We used UPET 0.3.1 with PET-MAD-S 1.6 to calculate the elastic constant C12, Debye temperature and minimum optical phonon frequency of 13 elemental crystals. The table shows the values.

| crystal | structure | C12 (GPa) | elastic Debye temperature (K) | min. optical phonon at Γ (cm⁻¹) |
|---|---|---|---|---|
| Pd | hcp | 163 | 246 | 71 |
| Ru | hcp | 159 | 488 | 188 |
| Cu | hcp | 118 | 341 | 110 |
| Ti | P6/mmm | 78 | 446 | 146 |
| Al | hcp | 75 | 435 | 159 |
| Zr | hcp | 67 | 259 | 88 |
| Ag | hcp | 67 | 223 | 67 |
| Hf | hcp | 59 | 226 | 82 |
| Lu | hcp | 35 | 152 | 51 |
| Mg | hcp | 31 | 398 | 122 |
| Li | hcp | 14 | 389 | 127 |
| Te | P3_221 | 9 | 119 | 83 |
| Te | P3_121 | 9 | 118 | 84 |

Ru has the highest Debye temperature, at 488 K, and Te (P3_121) the lowest, at 118 K. In general, a higher Debye temperature goes with a higher minimum optical phonon frequency, with some exceptions.

An exception is Pd. Its Debye temperature is higher than that of Te (P3_121) (246 K against 118 K), but its minimum optical phonon frequency is lower: 71 cm⁻¹ against 84 cm⁻¹. Ag and Te (P3_221) are also an exception. Ag has the higher Debye temperature (223 K against 119 K), yet its minimum optical phonon frequency is lower (67 cm⁻¹ against 83 cm⁻¹).